### Table of minimum direct gap and energy above the bulk for sheets that contain tin

Here we report calculated minimum direct gap and energy above the bulk for 9 sheets that contain tin. All values come from rev-vdW-DF2 calculations run in Quantum ESPRESSO.

| crystal | form | minimum direct gap (eV) | energy above the bulk (J/m²) |
|---|---|---|---|
| SnPbBr4 | single layer | 2.672 | 0.18 |
| MgSnP2S6 | 2 layers | 2.232 | 0.26 |
| GeSnPCl | 2 layers | 1.301 | 0.29 |
| PtSnSe4 | 3 layers | 0.587 | 0.30 |
| SnSeS | 2 layers | 1.115 | 0.30 |
| Hf4TiSnS12 | 2 layers | 0.456 | 0.32 |
| InSnBiTe4 | single layer | 0.657 | 0.33 |
| ZnSnTe2 | 2 layers | 0.748 | 0.35 |
| SnSb2Te2S2 | single layer | 0.504 | 0.40 |

Crystals with a higher energy above the bulk tend to have a smaller minimum direct gap, though not necessarily without exceptions. The trend does not hold for ZnSnTe2 and PtSnSe4. Although the energy above the bulk of ZnSnTe2 is higher (0.35 J/m² versus 0.30 J/m²), its minimum direct gap (0.748 eV) is larger than that of PtSnSe4 (0.587 eV). Splitting the table, we find a mean energy above the bulk of 0.36 J/m² for the 3 crystals that contain tellurium and of 0.28 J/m² for all others.